Computed longitudinal speed of sound, Young's modulus, Debye temperature and bulk modulus of crystals that contain ruthenium

For 12 crystals that contain ruthenium, longitudinal speed of sound, Young's modulus, Debye temperature and bulk modulus were calculated with SevenNet-l3i5 in SevenNet 0.13.0 and are tabulated below.

```json
[
  {"crystal": "FeRu", "structure": "C2/m", "longitudinal speed of sound (km/s)": 6.182, "Young's modulus (GPa)": 265.2, "elastic Debye temperature (K)": 442.50, "bulk modulus (GPa)": 274},
  {"crystal": "Ru5Re", "structure": "P-62m", "longitudinal speed of sound (km/s)": 5.902, "Young's modulus (GPa)": 253.8, "elastic Debye temperature (K)": 362.19, "bulk modulus (GPa)": 350},
  {"crystal": "IrRu11", "structure": "Pmm2", "longitudinal speed of sound (km/s)": 5.813, "Young's modulus (GPa)": 242.7, "elastic Debye temperature (K)": 364.82, "bulk modulus (GPa)": 318},
  {"crystal": "Ti2RuMo", "structure": "P4/mmm", "longitudinal speed of sound (km/s)": 5.633, "Young's modulus (GPa)": 135.7, "elastic Debye temperature (K)": 336.18, "bulk modulus (GPa)": 189},
  {"crystal": "Mn8Ru4SiGe3", "structure": "P-43m", "longitudinal speed of sound (km/s)": 5.458, "Young's modulus (GPa)": 106.6, "elastic Debye temperature (K)": 297.53, "bulk modulus (GPa)": 215},
  {"crystal": "FeRu2Sn", "structure": "Heusler", "longitudinal speed of sound (km/s)": 5.235, "Young's modulus (GPa)": 135.2, "elastic Debye temperature (K)": 293.24, "bulk modulus (GPa)": 226},
  {"crystal": "Ru3Sb", "structure": "Cu3Au type", "longitudinal speed of sound (km/s)": 5.192, "Young's modulus (GPa)": 125.3, "elastic Debye temperature (K)": 266.12, "bulk modulus (GPa)": 254},
  {"crystal": "Sc2CoRuO6", "structure": "C2/m", "longitudinal speed of sound (km/s)": 5.114, "Young's modulus (GPa)": 84.7, "elastic Debye temperature (K)": 373.12, "bulk modulus (GPa)": 87},
  {"crystal": "Al2Cu3Ru3", "structure": "R-3m", "longitudinal speed of sound (km/s)": 4.891, "Young's modulus (GPa)": 78.8, "elastic Debye temperature (K)": 257.95, "bulk modulus (GPa)": 163},
  {"crystal": "CuAgIrRu", "structure": "P4mm", "longitudinal speed of sound (km/s)": 4.629, "Young's modulus (GPa)": 174.5, "elastic Debye temperature (K)": 303.64, "bulk modulus (GPa)": 193},
  {"crystal": "FeRu5Sn6", "structure": "C2/m", "longitudinal speed of sound (km/s)": 4.463, "Young's modulus (GPa)": 99.5, "elastic Debye temperature (K)": 249.99, "bulk modulus (GPa)": 131},
  {"crystal": "BaRuBi2", "structure": "I4/mmm", "longitudinal speed of sound (km/s)": 2.786, "Young's modulus (GPa)": 41.2, "elastic Debye temperature (K)": 141.67, "bulk modulus (GPa)": 45}
]
```

Where the Young's modulus is higher, the bulk modulus is usually higher too. One departure: CuAgIrRu exceeds Ru3Sb in Young's modulus (174.5 GPa against 125.3 GPa), while its bulk modulus of 193 GPa is lower than the 254 GPa of Ru3Sb. Extremes of bulk modulus: Ru5Re at 350 GPa and BaRuBi2 at 45 GPa.